### Band gap, electron affinity, mean nearest-neighbour distance and surface energy of films that contain zinc

The table lists band gap, electron affinity, mean nearest-neighbour distance and surface energy for 6 films that contain zinc. All values were calculated with vdW-DF-cx in SIESTA 5.4.2.

```
crystal	crystal structure	film	band gap (eV)	electron affinity (eV)	mean nearest-neighbour distance (Å)	surface energy (J/m²)
ZnSnP2(110)	I-42d	7.9 Å	0.66	4.42	2.416	0.91
ZnO(001)	rock salt	14.9 Å	0.99	3.90	2.130	1.19
Sr2ZnCu2S2O2(100)	I4/mmm	7.9 Å	1.05	2.91	2.250	1.14
InGaZnO4(11-20)	R3m	6.6 Å	1.56	4.81	1.958	1.32
ZnWO4(010)	P2/c	17.5 Å	2.91	4.27	1.877	0.66
CaZnF4(010)	Cmmm	3.5 Å	3.67	2.77	2.119	0.82
```

CaZnF4(010) has the largest band gap in the table, 3.67 eV. The smallest band gap belongs to ZnSnP2(110), with 0.66 eV. Crystals with a larger band gap mostly have a smaller mean nearest-neighbour distance. Sr2ZnCu2S2O2(100) and ZnO(001) break the trend. The band gap is larger for Sr2ZnCu2S2O2(100) (1.05 eV) than for ZnO(001) (0.99 eV). The mean nearest-neighbour distance is larger for Sr2ZnCu2S2O2(100) (2.250 Å) than for ZnO(001) (2.130 Å).